Calculated effective hole mass and mean nearest-neighbour distance of crystals of space group Pm

Calculations with PBEsol in VASP 6.6.1 supply the effective hole mass and mean nearest-neighbour distance of the 11 crystals of space group Pm gathered in the following table. As with any calculations of this type, they do not establish that all of these crystals can be made, and some exist only on paper.

```
crystal	hole mass (mₑ)	mean nearest-neighbour distance (Å)
ScAlB2N4	1.25	1.65
MgMnCd2S4	0.51	2.43
AlGa4In3N8	0.33	1.96
Al6AsP5	0.33	2.37
ScIn3N4	0.32	2.12
Al4As3P	0.31	2.42
AlGaInP3	0.24	2.39
Al4GaIn3As2P6	0.23	2.42
Al3InAs3P	0.23	2.44
Mg2Zn2Cd4Te5Se3	0.23	2.62
Al3InSbAsP2	0.21	2.44
```

- A larger effective hole mass is, for the most part, accompanied by a smaller mean nearest-neighbour distance.
- One exception is MgMnCd2S4: its effective hole mass is larger than that of ScIn3N4 (0.51 mₑ against 0.32 mₑ), yet its mean nearest-neighbour distance, 2.43 Å, is larger than that of ScIn3N4, 2.12 Å.
- At the top of the range in mean nearest-neighbour distance stands Mg2Zn2Cd4Te5Se3 with 2.62 Å, while ScAlB2N4, with 1.65 Å, sits at the bottom.